# Calculated maximum zone-centre phonon frequency without LO shift and volume per atom for crystals that contain niobium

Calculated with PET-OMat-S in UPET 0.3.1, the maximum zone-centre phonon frequency without LO shift and volume per atom of 11 crystals that contain niobium are listed here.

```
crystal,structure,"max. phonon at Γ, no LO shift (cm⁻¹)",volume per atom (Å³)
NbCr2AlS6,R3,366.70,17.947
Nb3Pt,Pm-3n,293.11,17.575
TaNbSi2,Immm,378.17,15.928
NbVAsP,Imm2,365.44,15.779
HfNbSi4,Amm2,426.62,15.730
ZrNbSiB,R3m,528.10,15.724
NbZn2Fe,P4/mmm,244.12,14.648
TiNbAl2Co4,Pmm2,404.05,13.003
ZrNb2CN2,P3m1,584.88,11.590
Hf3Nb3C2N4,Cm,626.61,11.562
NbSi3C4,Cmmm,778.75,9.359
```

A higher maximum zone-centre phonon frequency without LO shift tends to go with a smaller volume per atom, with some exceptions. The tendency fails for TaNbSi2 and NbZn2Fe: maximum zone-centre phonon frequency without LO shift 378.17 cm⁻¹ against 244.12 cm⁻¹, volume per atom 15.928 Å³ against 14.648 Å³. The crystal with the higher maximum zone-centre phonon frequency without LO shift, TaNbSi2, has the larger volume per atom. For the 3 crystals that contain carbon, the volume per atom averages 10.837 Å³. The remaining crystals average 15.792 Å³. The largest volume per atom is that of NbCr2AlS6, at 17.947 Å³, and the smallest is that of NbSi3C4, at 9.359 Å³.